### Crystals that contain cadmium, computed Young's modulus, band gap and Poisson's ratio

Below are Young's modulus, band gap and Poisson's ratio of 12 crystals that contain cadmium. The values come from PBEsol calculations run in the unnamed plane-wave code.

```
crystal,structure,Young's modulus (GPa),band gap (eV),Poisson's ratio
ZnCd2O3,Cmc2_1,63.1,0.000,0.41
MgCd2O3,P3m1,58.5,0.000,0.41
CdO,wurtzite,45.9,0.000,0.43
MgCdGe,half-Heusler,58.8,0.000,0.32
ZnCd5O6,P31m,54.1,0.000,0.42
Zn2CdO3,Cmc2_1,85.2,0.212,0.39
MgCdO2,P4/nmm,171.9,0.708,0.30
Mg2ZnCdO4,P3m1,87.0,0.782,0.38
CdBiO3,R3,95.8,0.844,0.36
Cd2SiSnP4,I-4,88.9,1.153,0.30
CdSbO3,R3,91.3,1.257,0.37
Cd2BiSbO6,R3,104.4,1.661,0.35
```

A larger band gap generally goes with a higher Young's modulus, though not in every case. The tendency does not hold for Cd2SiSnP4 and MgCdO2. Despite a larger band gap (1.153 eV against 0.708 eV), Cd2SiSnP4 has a lower Young's modulus, 88.9 GPa against 171.9 GPa.

PBEsol usually underestimates band gaps compared with measurement. Calculations like these say nothing about synthesis. Some of the crystals listed exist only on paper.